**Calculated defect formation energy and maximum atomic spin moment for a set of point defects in crystals that contain selenium**

The table lists the defect formation energy and maximum atomic spin moment of 7 point defects in crystals that contain selenium, calculated at the PBE level with CP2K 2026.2.

```
crystal    crystal structure                                                defect  defect formation energy (eV)  max. spin moment of an atom (μB)
WSe2                       –             W-on-Se antisite, sheet, cell of 36 atoms                           5.4                               1.5
Zn2SeS                 P-4m2                    Zn-on-S antisite, cell of 32 atoms                           4.5                               0.7
In2CdSe4               P-42m                          Cd vacancy, cell of 27 atoms                           2.5                               0.5
BiSbTe2Se                  –                   Sb vacancy, sheet, cell of 34 atoms                           2.5                               0.1
TiSeS                      –                    S vacancy, sheet, cell of 35 atoms                           1.8                               0.2
NaBiTeSe                 R3m                   Bi-on-Te antisite, cell of 28 atoms                           1.6                               0.4
InCuSe2                 P3m1  Se vacancy (next to 1 Cu and 3 In), cell of 35 atoms                           1.5                               0.0
```

With some exceptions, the crystals with a larger maximum atomic spin moment also show a higher defect formation energy. A counterexample is given by the Bi-on-Te antisite in NaBiTeSe and the Sb vacancy in BiSbTe2Se. With a maximum atomic spin moment of 0.4 μB, the Bi-on-Te antisite in NaBiTeSe exceeds the Sb vacancy in BiSbTe2Se (0.1 μB) in this respect, but its defect formation energy, 1.6 eV, is lower than the 2.5 eV found for the Sb vacancy in BiSbTe2Se. Of all entries, the W-on-Se antisite in WSe2 shows the highest defect formation energy, 5.4 eV, whereas the defect formation energy of the Se vacancy in InCuSe2, 1.5 eV, is the lowest.

Only neutral defects are treated, and the energies are referenced to the pure elements as the source and sink of exchanged atoms.